# Point defects in crystals that contain oxygen and their maximum atomic spin moment and gap between filled and empty levels

Below are 9 point defects in crystals that contain oxygen. We calculated their maximum atomic spin moment and gap between filled and empty levels with HSEsol, using VASP. We did not relax the structures with the same method. The relaxation was done before, with PBEsol.

```
crystal  crystal structure                                     defect  max. spin moment of an atom (μB)  gap between filled and empty levels (eV)
InCuO2            P6_3/mmc               Cu vacancy, cell of 31 atoms                              0.20                                      0.00
ZnWO4                 P2/c                W vacancy, cell of 23 atoms                              1.09                                      0.00
Th2CeO6               Immm               Th vacancy, cell of 35 atoms                              0.51                                      0.00
SrTiO3    cubic perovskite                                      25% V                              0.86                                      0.00
BaSr4O5               Immm  O vacancy (site 3 of 3), cell of 29 atoms                              0.00                                      0.43
NaMnO2                 P-1               Na vacancy, cell of 31 atoms                              3.71                                      0.85
GeO2                  Pbcn                 Ag-doped, cell of 24 atoms                              0.35                                      1.08
TiGeN2O                 Cm                                    8.33% C                              0.35                                      1.58
ZrHf3O8               Amm2                 Nb-doped, cell of 24 atoms                              0.77                                      1.60
```

The maximum atomic spin moment does not tell you much about the gap between filled and empty levels here. We see no clear trend.